# Table of density and volume per atom for crystals of space group P6/mmm

These are calculated values, not measured ones: density and volume per atom for 10 crystals of space group P6/mmm, computed with PBE using VASP 6.6.1. The mean atomic mass is not a calculated result. It follows directly from the chemical formula.

| crystal | density (g/cm³) | mean atomic mass (u) | volume per atom (Å³) |
|---|---|---|---|
| In3SbTe2 | 5.951 | 120.24 | 33.55 |
| La3HfO | 6.791 | 122.24 | 29.89 |
| AlGa2Sb3 | 5.227 | 88.62 | 28.15 |
| Ga3As | 4.596 | 71.02 | 25.66 |
| TlPt | 13.313 | 199.73 | 24.91 |
| La2AlF | 5.405 | 80.95 | 24.87 |
| Be2CdSe3 | 5.038 | 61.22 | 20.18 |
| Be3Te2O | 4.110 | 49.71 | 20.08 |
| Al2H | 1.567 | 18.32 | 19.42 |
| Nb2SiB2 | 5.379 | 47.10 | 14.54 |

There is a tendency for the mean atomic mass to be higher where the volume per atom is larger. In3SbTe2 and TlPt go against this: the volume per atom of In3SbTe2 is larger (33.55 Å³ against 24.91 Å³), yet its mean atomic mass is lower (120.24 u against 199.73 u).

Compare TlPt and La2AlF: almost equal in volume per atom (24.91 Å³ vs. 24.87 Å³), yet the mean atomic mass differs clearly (199.73 u vs. 80.95 u). Of all entries, In3SbTe2 has the largest volume per atom (33.55 Å³), while the volume per atom of Nb2SiB2 is smallest (14.54 Å³).